# Computed values of defect formation energy and density of states near the Fermi level for point defects in crystals that contain selenium

The 11 point defects in crystals that contain selenium in the table below are compared by their defect formation energy and density of states near the Fermi level, which were computed with VASP 6.6.1 at the rev-vdW-DF2 level.

| crystal | crystal structure | defect | defect formation energy (eV) | DOS within 0.4 eV of the Fermi level (states/eV per atom) |
|---|---|---|---|---|
| TaWSe4 | P-6m2 | Se-on-Ta antisite, cell of 24 atoms | 3.655 | 0.22 |
| HfWSe2S2 | P3m1 | Se vacancy (next to 3 Hf), cell of 23 atoms | 2.092 | 0.26 |
| ZrPtSe2S2 | P3m1 | Se vacancy (next to 3 Pt), cell of 23 atoms | 2.102 | 0.28 |
| NbW3SeS7 | P3m1 | S-on-W antisite (site 2 of 3), cell of 36 atoms | 5.321 | 0.28 |
| TiMoTe2Se2 | P3m1 | Ti vacancy, cell of 23 atoms | 3.168 | 0.33 |
| ScGeSbSe4 | R3m | Se vacancy (next to 3 Ge), cell of 27 atoms | 2.407 | 0.36 |
| Hf2TeSeS2 | Pm | Te vacancy, cell of 23 atoms | 2.424 | 0.37 |
| PtTeSe | P-3m1 | Te-on-Se antisite, cell of 24 atoms | -0.055 | 0.37 |
| NbMoSe3S | P3m1 | Mo-on-Se antisite (site 1 of 3), cell of 24 atoms | 4.401 | 0.51 |
| NbMoTe2Se2 | P-6m2 | Mo-on-Te antisite, cell of 24 atoms | 3.482 | 0.57 |
| NbMoSe2S2 | P-6m2 | Mo vacancy, cell of 23 atoms | 4.985 | 0.71 |

Of all the crystals in the table, the S-on-W antisite in NbW3SeS7 has the highest defect formation energy at 5.321 eV, while the Te-on-Se antisite in PtTeSe has the lowest defect formation energy at -0.055 eV. For these crystals, the density of states near the Fermi level and the defect formation energy vary without any clear connection to each other.

Only neutral defects are considered, and their energies are relative to the pure elements with which atoms are exchanged.